Crystals that contain silver: calculated mean nearest-neighbour distance, formation energy and density

For 12 crystals that contain silver, the mean nearest-neighbour distance, formation energy and density were calculated with PBEsol using VASP, and the results are given below.

| crystal | structure | mean nearest-neighbour distance (Å) | formation energy (eV/atom) | density (g/cm³) |
|---|---|---|---|---|
| InAg3 | Fm-3m | 2.8500 | -0.0474 | 10.2 |
| CdAgSb | half-Heusler | 2.8369 | 0.0066 | 8.1 |
| In5Ag3Au2Bi2 | Cm | 2.8322 | 0.0123 | 10.2 |
| LiMg2Ag3 | P-3m1 | 2.7767 | -0.2308 | 6.2 |
| AgIr | Cmmm | 2.7033 | 0.4070 | 16.2 |
| AgRu | CsCl type | 2.6863 | 0.8957 | 11.6 |
| Nb4ZnAl6Ag2Si3 | Pmm2 | 2.6257 | -0.3234 | 6.0 |
| Cu2AgSn | R3m | 2.6147 | 0.0647 | 9.5 |
| KAgSb2S4 | C2 | 2.5299 | -0.4236 | 4.1 |
| ZnAg2SnS4 | Aem2 | 2.3777 | -0.3830 | 4.9 |
| GaAgSO | R3m | 2.3023 | -0.6406 | 6.6 |
| Mn3CrAgO8 | C2/m | 1.9342 | -1.5868 | 4.8 |

The highest formation energy in the table belongs to AgRu (0.8957 eV/atom), the lowest to Mn3CrAgO8 (-1.5868 eV/atom). In this table, density and formation energy tend to rise together. Compare GaAgSO and Nb4ZnAl6Ag2Si3: the density is 6.6 g/cm³ for GaAgSO and 6.0 g/cm³ for Nb4ZnAl6Ag2Si3, yet the formation energy of GaAgSO, -0.6406 eV/atom, is lower than that of Nb4ZnAl6Ag2Si3, -0.3234 eV/atom.